Here are 10 crystals of three elements with their formation energy and mean nearest-neighbour distance. The values come from MACE-MPA-0 calculations run in MACE. The mean atomic mass isn't a calculated result. It follows directly from the formula.

```
crystal            formation energy (eV/atom)  mean nearest-neighbour distance (Å)  mean atomic mass (u)
Ge2SnO6 (C2)                            -1.70                                 1.79                 40.00
ZrNbO4 (Pc)                             -3.00                                 2.11                 41.35
TiAl4Mo (Amm2)                          -0.31                                 2.67                 41.96
Zr4HfO10 (I4/mmm)                       -3.49                                 2.22                 46.89
EuNb2O6 (P4/mmm)                        -2.93                                 2.07                 48.20
ZrVSi2 (Pmmm)                           -0.37                                 2.67                 49.58
Al4GaAs5 (R3m)                          -0.46                                 2.48                 55.23
K2ICl (R-3m)                            -1.83                                 3.33                 60.14
Y2Ga5In (I4/mmm)                        -0.51                                 3.06                 80.16
Al4Ni2W3 (C222)                          0.02                                 2.55                 86.31
```

The mean nearest-neighbour distance ranges from 1.79 Å for Ge2SnO6 up to 3.33 Å for K2ICl. Crystals with a higher mean atomic mass mostly have a larger mean nearest-neighbour distance as well, though not in every case. Al4GaAs5 and TiAl4Mo go against it. The mean atomic mass of Al4GaAs5 is higher than that of TiAl4Mo (55.23 u and 41.96 u), but the mean nearest-neighbour distance of Al4GaAs5 is smaller: 2.48 Å compared with 2.67 Å. Al4Ni2W3 and K2ICl are another exception: Al4Ni2W3 has the higher mean atomic mass (86.31 u against 60.14 u), but its mean nearest-neighbour distance is smaller (2.55 Å against 3.33 Å).